# Table of surface energy and mean nearest-neighbour distance: films that contain molybdenum

Logged here are 16 films that contain molybdenum with their surface energy and mean nearest-neighbour distance, computed at the SevenNet-0 level using SevenNet.

| crystal | crystal structure | film | surface energy (J/m²) | mean nearest-neighbour distance (Å) |
|---|---|---|---|---|
| GaMo4S8(001) | F-43m | 4.8 Å | 0.31 | 2.3647 |
| Ba2ZnMoO6(110) | Fm-3m | 8.7 Å | 0.68 | 2.1278 |
| TiMoN2(10-10) | P-3m1 | 9.8 Å | 1.11 | 2.0880 |
| WMoSi4(100) | C2/m | 11.8 Å | 1.18 | 2.5717 |
| MoP(10-10) | NiAs type | 8.3 Å | 1.24 | 2.4103 |
| Mo2AsP(100) | Pmn2_1 | 4.9 Å | 1.31 | 2.4318 |
| Pd8Mo(100) | I4/mmm | 8.2 Å | 1.51 | 2.6939 |
| CoMoSi(110) | half-Heusler | 5.9 Å | 1.58 | 2.3147 |
| Nb4WMo5(110) | P4/mmm | 4.5 Å | 2.37 | 2.6136 |
| TaNb3Mo2(11-20) | P-3m1 | 4.6 Å | 2.41 | 2.6721 |
| Mo2SiC(100) | Pmn2_1 | 4.5 Å | 2.44 | 2.0952 |
| CrMoB2(110) | I4_1md | 6.4 Å | 2.49 | 1.9887 |
| WMo3(010) | Cmmm | 11.1 Å | 2.71 | 2.6573 |
| WMo6(11-20) | R-3 | 5.9 Å | 2.81 | 2.4743 |
| WMo5(100) | C2/m | 3.8 Å | 3.03 | 2.3243 |
| WMo(100) | Cmmm | 11.1 Å | 4.25 | 2.6615 |

The surface energy is highest for WMo(100) (4.25 J/m²) and lowest for GaMo4S8(001) (0.31 J/m²). Surface energy and mean nearest-neighbour distance do not appear to be connected in any clear way across these crystals.